## Data set: density and lattice parameter b of crystals of space group Immm that contain nitrogen

We calculate the density and lattice parameter b of 9 crystals of space group Immm that contain nitrogen with vdW-DF-cx, running SIESTA 5.4.2, and collect the results in this table. The mean atomic mass column needs only the formula of each crystal, not a calculation.

| crystal | density (g/cm³) | b (Å) | mean atomic mass (u) |
|---|---|---|---|
| Ti2NbN3 | 6.5 | 4.2919 | 38.44 |
| La3Si2N3O4 | 6.8 | 3.7050 | 48.24 |
| Zr2Ti2NbN5 | 6.8 | 4.4290 | 44.11 |
| NbCr2N3 | 7.1 | 4.2134 | 39.82 |
| Zr2NbN3 | 7.6 | 4.5076 | 52.90 |
| Hf3AlN2 | 11.1 | 5.2070 | 98.41 |
| Hf2NbN3 | 12.1 | 4.4677 | 81.98 |
| Hf3GaN2 | 12.3 | 5.0513 | 105.53 |
| Hf3BN2 | 12.9 | 4.5983 | 95.72 |

Hf3AlN2 has the largest lattice parameter b in the table, at 5.2070 Å, and La3Si2N3O4 has the smallest, at 3.7050 Å. The data show a tendency for the lattice parameter b to follow the mean atomic mass, so crystals with a higher mean atomic mass mostly show a larger lattice parameter b. Compare La3Si2N3O4 with Ti2NbN3: La3Si2N3O4 has a higher mean atomic mass (48.24 u against 38.44 u), and still its lattice parameter b is smaller (3.7050 Å against 4.2919 Å). For the 4 crystals that contain hafnium, the lattice parameter b averages 4.8311 Å, compared with 4.2294 Å for the rest.